# Calculated density and mean nearest-neighbour distance of crystals of space group Pn-3m

For this exercise I calculated the density and mean nearest-neighbour distance of 18 crystals of space group Pn-3m with PET-OMat-S, running UPET 0.3.1, and collected the results in the table below. The mean atomic mass column is taken from the formula, not from the calculations.

| crystal | density (g/cm³) | mean nearest-neighbour distance (Å) | mean atomic mass (u) |
|---|---|---|---|
| Al2NiCu5 | 7.3 | 2.51 | 53.8 |
| Au2S | 9.4 | 2.30 | 142.0 |
| Zn3P2 | 4.6 | 2.48 | 51.6 |
| Cd3As2 | 5.9 | 2.81 | 97.4 |
| Ag2O3 | 6.7 | 2.20 | 52.7 |
| Ag2O | 6.9 | 2.08 | 77.2 |
| Bi2O3 | 8.9 | 2.42 | 93.2 |
| Zn3As2 | 5.4 | 2.58 | 69.2 |
| Na2O | 1.6 | 2.19 | 20.7 |
| Mg3As2 | 3.1 | 2.69 | 44.6 |
| Zn3Sb2 | 5.5 | 2.78 | 87.9 |
| Cu2O | 6.0 | 1.85 | 47.7 |
| Cd3P2 | 5.4 | 2.72 | 79.8 |
| In2O | 6.0 | 2.23 | 81.9 |
| Ag2S | 5.1 | 2.36 | 82.6 |
| Li2O | 1.4 | 1.81 | 10.0 |
| Hg2O | 9.4 | 2.29 | 139.1 |
| K3LiO2 | 2.2 | 2.69 | 26.0 |

Crystals with a higher mean atomic mass mostly have a higher density as well. Compare Zn3Sb2 with Al2NiCu5: with mean atomic mass values of 87.9 u and 53.8 u, the mean atomic mass of Zn3Sb2 is higher. Its density, however, is lower, at 5.5 g/cm³ against 7.3 g/cm³. Although the atoms of Zn3Sb2 are heavier, it is the less dense of the two. Its volume per atom is 26.335 Å³, compared with 12.177 Å³ for Al2NiCu5, and that extra room is the whole reason.